Crystals of space group P3m1: calculated maximum zone-centre phonon frequency without LO shift, formation energy, density and mean nearest-neighbour distance

In what follows, 12 crystals of space group P3m1 are compared by their maximum zone-centre phonon frequency without LO shift, formation energy, density and mean nearest-neighbour distance, all calculated with MACE-MPA-0 in MACE.

```
crystal     max. phonon at Γ, no LO shift (cm⁻¹)  formation energy (eV/atom)  density (g/cm³)  mean nearest-neighbour distance (Å)
Mg4TeSe2S                                    353                      −1.186             3.09                                2.593
AlGa3Sb3As                                   294                      −0.193             4.95                                2.609
Zn4TeSe2S                                    286                      −0.652             4.95                                2.467
ZnHgPbS3                                     292                      −0.380             5.84                                2.513
Ga6AsN5                                      656                      −0.355             5.93                                2.005
YGaInN3                                      516                      −0.425             6.98                                2.280
Pb6Te2Se3S                                   212                      −0.512             7.79                                3.136
TaCr4CN4                                     549                      −0.409             8.66                                2.050
PtSiSnC                                      686                       0.049             8.71                                2.167
InNi2AuSb                                    201                      −0.165            10.47                                2.615
CuAuSnBi                                     168                      −0.052            10.70                                2.734
Ag2Au7Sn3                                    118                      −0.043            13.66                                2.901
```

Where the mean nearest-neighbour distance is larger, the maximum zone-centre phonon frequency without LO shift is usually lower. Against this tendency, Mg4TeSe2S has a larger mean nearest-neighbour distance than Zn4TeSe2S (2.593 Å against 2.467 Å) but a higher maximum zone-centre phonon frequency without LO shift (353 cm⁻¹ against 286 cm⁻¹). Across the table, the maximum zone-centre phonon frequency without LO shift is highest for PtSiSnC (686 cm⁻¹) and lowest for Ag2Au7Sn3 (118 cm⁻¹). Not all of these crystals are necessarily makeable, and calculations of this kind do not settle the question. Some exist only on paper.